## Screening of crystals that contain vanadium: mean nearest-neighbour distance and density

This table reports calculated mean nearest-neighbour distance and density for 17 crystals that contain vanadium. All values come from PBEsol calculations performed in VASP.

```
crystal            mean nearest-neighbour distance (Å)  density (g/cm³)
VZn3 (Cu3Au type)                               2.6626              7.7
TaVW2O8 (Cmm2)                                  1.9517              9.2
V4GeSnC4 (P3m1)                                 2.0202              5.6
Hf2V3N5 (R-3m)                                  2.1146             10.0
TaVAl2O8 (I-4)                                  1.7980              6.1
Ti3VSi4 (Pmmm)                                  2.5571              4.6
Ca3VN3 (Cmcm)                                   2.0680              3.3
V4Ge3SnH4 (P-6m2)                               2.0702              7.0
V2GaAgO6 (P4/mmm)                               2.0227              5.9
VW4C5 (P-6m2)                                   2.1669             13.9
VMoB4 (Pmmm)                                    1.9250              6.4
V2CoNiSi2 (P-4m2)                               2.3155              5.9
Sc2TaVAl2As2 (Pm)                               2.5827              6.5
Ta3VW2C6 (P-6)                                  2.1007             12.9
V3Re (P4/mmm)                                   2.5808             10.6
ScVAlAs (Pmn2_1)                                2.5628              5.0
Ti5VC6 (C2/m)                                   2.1150              5.2
```

No clear relation between mean nearest-neighbour distance and density is apparent in this table.